Below are 15 gallium-doped crystals that contain carbon with their distance to the site's neighbours, change in volume per atom and substitution energy, each calculated with PBE using VASP 6.6.1.

```
crystal    crystal structure                      defect  mean distance to neighbours (Å)  change in volume (%)  substitution energy (eV)
CaCN2                   R-3m  Ga-doped, cell of 32 atoms                           1.7276                   2.9                     4.279
SiC              zinc blende  Ga-doped, cell of 32 atoms                           2.0153                   1.3                     2.541
TaC                   P6_3mc  Ga-doped, cell of 32 atoms                           2.0723                  −0.3                     2.065
Si5SnC6                 P3m1  Ga-doped, cell of 36 atoms                           2.0522                   1.0                     2.033
ZrSiC2                  P3m1  Ga-doped, cell of 36 atoms                           2.1186                   1.1                     1.778
WSiC2                   P3m1  Ga-doped, cell of 32 atoms                           2.0413                   1.3                     1.470
Si4GeC3                I-42m  Ga-doped, cell of 32 atoms                           2.0824                   0.8                     0.979
Si5GeC4                   Cm  Ga-doped, cell of 30 atoms                           2.0302                   0.8                     0.280
SnC                rock salt  Ga-doped, cell of 32 atoms                           2.3680                  −1.3                     0.140
Si5Ge3C2                 R3m  Ga-doped, cell of 30 atoms                           2.3618                   0.3                     0.105
HfTa2AlC2              P-6m2  Ga-doped, cell of 36 atoms                           3.0283                  −0.1                     0.014
TaAlSiC                  R3m  Ga-doped, cell of 28 atoms                           2.9145                   0.7                    −0.064
Ti4Al2CN               P-3m1  Ga-doped, cell of 32 atoms                           2.9426                  −0.1                    −0.160
Ti2AlC              P6_3/mmc  Ga-doped, cell of 32 atoms                           2.9747                  −0.2                    −0.191
Ti2SnC              P6_3/mmc  Ga-doped, cell of 32 atoms                           3.0455                  −1.1                    −0.324
```

The substitution energy is highest for Ga-doped CaCN2 (4.279 eV) and lowest for Ga-doped Ti2SnC (−0.324 eV). Crystals with a larger distance to the site's neighbours mostly have a lower substitution energy. Ga-doped TaC runs against this: its distance to the site's neighbours is larger than that of Ga-doped Si5GeC4 (2.0723 Å against 2.0302 Å), but its substitution energy is higher (2.065 eV against 0.280 eV). Likewise, Ga-doped HfTa2AlC2 has a larger distance to the site's neighbours than Ga-doped Ti4Al2CN (3.0283 Å against 2.9426 Å), while its substitution energy is higher: 0.014 eV against −0.160 eV. For Ga-doped SiC and Ga-doped Si5GeC4, the distance to the site's neighbours is close (2.0153 Å, 2.0302 Å), while the substitution energy is not (2.541 eV, 0.280 eV). The 3 crystals that contain titanium have a mean substitution energy of −0.225 eV, the others one of 1.302 eV. Defect energies are given for neutral defects, with atoms exchanged with the pure elements.